### Calculated electron affinity and ionisation energy of films with (11-20) faces

The table lists the electron affinity and ionisation energy of 10 films with (11-20) faces, calculated with PBE in SIESTA. The crystal structures were relaxed beforehand with LDA.

| crystal | crystal structure | film | electron affinity (eV) | ionisation energy (eV) |
|---|---|---|---|---|
| BaCuP(11-20) | P6_3/mmc | 4.1 Å | 1.5 | 2.41 |
| ScAlN2(11-20) | P-6m2 | 5.2 Å | 2.2 | 3.37 |
| Sc2InN3(11-20) | P3m1 | 6.9 Å | 2.3 | 3.71 |
| ZrHfNi2Sn2(11-20) | R3m | 8.5 Å | 3.7 | 3.75 |
| Li3Sb(11-20) | P6_3/mmc | 9.1 Å | 3.1 | 3.77 |
| Ge3C(11-20) | P3m1 | 7.1 Å | 4.2 | 4.27 |
| AlInSbAs(11-20) | P3m1 | 8.5 Å | 3.7 | 4.79 |
| GaAlSb2(11-20) | R3m | 4.3 Å | 3.5 | 4.80 |
| YCoO3(11-20) | R-3c | 7.9 Å | 4.9 | 4.90 |
| Zr2HfS6(11-20) | P-3m1 | 9.3 Å | 4.6 | 5.07 |

Where the electron affinity is larger, the ionisation energy is mostly higher as well. Ge3C(11-20) and GaAlSb2(11-20) run against the tendency. Ge3C(11-20) has the larger electron affinity, 4.2 eV against 3.5 eV, yet the lower ionisation energy, 4.27 eV against 4.80 eV. The electron affinity is largest for YCoO3(11-20) and smallest for BaCuP(11-20), at 4.9 eV and 1.5 eV.